### Lattice parameter a and density across crystals with the zinc-blende structure

We ran PBE in VASP 6.6.1 on 10 crystals with the zinc-blende structure. What came out is the lattice parameter a and density you see in the table. The mean atomic mass isn't a calculated result. It follows straight from the formula. Keep in mind that PBE tends to overestimate volumes a little. The densities are then a little too low.

| crystal | mean atomic mass (u) | a (Å) | density (g/cm³) |
|---|---|---|---|
| TaBr | 130 | 5.83 | 8.77 |
| OsO | 103 | 4.64 | 13.70 |
| WF | 101 | 4.86 | 11.74 |
| SnSe | 99 | 6.78 | 4.21 |
| YNb | 91 | 6.35 | 4.73 |
| BaC | 75 | 6.51 | 3.59 |
| KBr | 60 | 7.45 | 1.91 |
| InH | 58 | 5.22 | 5.42 |
| ZrH | 46 | 4.76 | 5.70 |
| ScS | 39 | 5.76 | 2.67 |

Put the lattice parameter a next to the density. Mostly, when one goes up, the other goes down. The trend isn't perfect. Compare TaBr with InH. Lattice parameter a: 5.83 Å and 5.22 Å. Density: 8.77 g/cm³ and 5.42 g/cm³. So TaBr has the larger lattice parameter a, but its density is higher.

Here's another one. SnSe has the larger lattice parameter a, 6.78 Å against 5.76 Å for ScS. But its density is higher: 4.21 g/cm³ against 2.67 g/cm³. Which crystal has the largest lattice parameter a? That's KBr, at 7.45 Å. The smallest belongs to OsO, at 4.64 Å.